The mean nearest-neighbour distance and density given below were computed for 10 crystals that contain iron at the MACE-MPA-0 level, with MACE 0.3.16 used for all runs.

<table>
<tr><th>crystal</th><th>mean nearest-neighbour distance (Å)</th><th>density (g/cm³)</th></tr>
<tr><td>FeN (zinc blende)</td><td>1.85</td><td>5.987</td></tr>
<tr><td>GeFe2O4 (spinel)</td><td>1.91</td><td>5.231</td></tr>
<tr><td>FePtB (Ima2)</td><td>2.17</td><td>13.196</td></tr>
<tr><td>FeSbAs (Pmn2_1)</td><td>2.42</td><td>7.999</td></tr>
<tr><td>FeCo2Ge (Heusler)</td><td>2.48</td><td>8.678</td></tr>
<tr><td>FeNi (C2/m)</td><td>2.51</td><td>8.320</td></tr>
<tr><td>Fe6PtSi (P4/mmm)</td><td>2.52</td><td>9.524</td></tr>
<tr><td>FeCoNiPd (Pmm2)</td><td>2.55</td><td>9.282</td></tr>
<tr><td>FeNi2Pt (Cmmm)</td><td>2.60</td><td>12.086</td></tr>
<tr><td>CrFeNi3Pt3 (P-4m2)</td><td>2.62</td><td>13.579</td></tr>
</table>

The smallest mean nearest-neighbour distance is obtained for FeN (1.85 Å) and the largest mean nearest-neighbour distance for CrFeNi3Pt3 (2.62 Å). A higher density mostly goes together with a larger mean nearest-neighbour distance in this table. A counterexample is given by FePtB and FeNi. Although FePtB has the higher density (13.196 g/cm³ against 8.320 g/cm³), a smaller mean nearest-neighbour distance is obtained for it (2.17 Å against 2.51 Å).